Mean nearest-neighbour distance, shear modulus, Debye temperature and density of crystals that contain aluminium from calculation

The following table reports calculated mean nearest-neighbour distance, shear modulus, Debye temperature and density for 8 crystals that contain aluminium, obtained with PET-OMat-S in UPET.

| crystal | structure | mean nearest-neighbour distance (Å) | shear modulus (GPa) | elastic Debye temperature (K) | density (g/cm³) |
|---|---|---|---|---|---|
| Sc5AlInN7 | Cm | 2.20 | 128 | 751.90 | 4.860 |
| Al3Fe2Ni | P-3m1 | 2.46 | 111 | 629.14 | 5.912 |
| Al5Co2Ru3 | C2/m | 2.52 | 107 | 544.54 | 7.182 |
| Al3AgAsPTe2 | I2_12_12_1 | 2.53 | 14 | 204.76 | 4.316 |
| Al2CuRh | Heusler | 2.60 | 51 | 385.37 | 6.802 |
| Ti2AlCu | Pmmm | 2.62 | 54 | 435.39 | 5.087 |
| AlPt4 | I4/m | 2.70 | 41 | 207.99 | 17.480 |
| ScAlAu | P6_3mc | 2.72 | 45 | 298.29 | 8.024 |

The highest shear modulus in the table belongs to Sc5AlInN7 (128 GPa) and the lowest shear modulus to Al3AgAsPTe2 (14 GPa). Sorting the crystals by Debye temperature gives exactly the same order as sorting them by shear modulus, without exception.